## Results for crystals of space group Imm2 that contain sulfur: minimum direct gap and effective electron mass

The table below lists the minimum direct gap and effective electron mass of 8 crystals of space group Imm2 that contain sulfur, calculated with GLLB-SC in GPAW. The geometries were taken from an earlier relaxation carried out with PBEsol. The mean atomic mass listed in the table is not a result of the calculations but follows directly from the chemical formula.

| crystal | minimum direct gap (eV) | mean atomic mass (u) | electron mass (mₑ) |
|---|---|---|---|
| Cd5TeSe2S2 | 1.07 | 91.17 | 0.11 |
| Zn2HgSeS2 | 1.42 | 79.07 | 0.12 |
| Zn5TeSe2S2 | 1.75 | 67.66 | 0.14 |
| ZnCd4Se2S3 | 1.78 | 76.91 | 0.14 |
| Zn2CdSeS2 | 2.43 | 64.38 | 0.16 |
| CaZn2SeS2 | 3.63 | 52.32 | 0.27 |
| MgZn2SeS2 | 3.77 | 49.69 | 0.21 |
| Zn2BeSeS2 | 4.26 | 47.14 | 0.23 |

As a rule, the crystals whose mean atomic mass is higher are those whose effective electron mass is smaller. The tendency is not without exceptions. One departure from the trend concerns CaZn2SeS2 and MgZn2SeS2. With a mean atomic mass of 52.32 u, CaZn2SeS2 lies above MgZn2SeS2 at 49.69 u, but its effective electron mass, 0.27 mₑ, is larger than that of MgZn2SeS2, 0.21 mₑ.